The table covers 11 crystals of three elements. Each row gives shear modulus, transverse speed of sound, Poisson's ratio and formation energy as calculated with PBEsol, using the unnamed plane-wave code.

| crystal | shear modulus (GPa) | transverse speed of sound (km/s) | Poisson's ratio | formation energy (eV/atom) |
|---|---|---|---|---|
| HfAu7Pt (Imm2) | 24.65 | 1.142 | 0.43 | -0.219 |
| CaMg5Se6 (Cm) | 11.62 | 1.903 | 0.38 | -1.286 |
| PtSnSb (Pmn2_1) | 34.45 | 1.818 | 0.35 | -0.473 |
| Zr3Ge3N8 (Imm2) | 66.83 | 3.365 | 0.34 | -0.696 |
| HfIn3N4 (Pm-3m) | 67.86 | 2.673 | 0.33 | -0.193 |
| RhIrMo6 (Pm-3) | 112.03 | 3.050 | 0.33 | -0.056 |
| Ti2AlPt (P3m1) | 62.95 | 2.739 | 0.31 | -0.453 |
| SrPb3O4 (Pm-3m) | 43.69 | 2.165 | 0.31 | -1.446 |
| Al4RuOs (P2_1/c) | 87.78 | 3.319 | 0.29 | -0.507 |
| ThY3N4 (Pm-3m) | 112.74 | 3.839 | 0.24 | -1.805 |
| HfTa3C4 (Pmmm) | 227.48 | 3.996 | 0.21 | -0.784 |

CaMg5Se6 has the lowest shear modulus, 11.62 GPa, and HfTa3C4 the highest, 227.48 GPa. The transverse speed of sound and the shear modulus mostly go together. A higher transverse speed of sound usually comes with a higher shear modulus. Against this tendency, Zr3Ge3N8 has a higher transverse speed of sound than RhIrMo6 (3.365 km/s against 3.050 km/s) and yet a lower shear modulus (66.83 GPa against 112.03 GPa).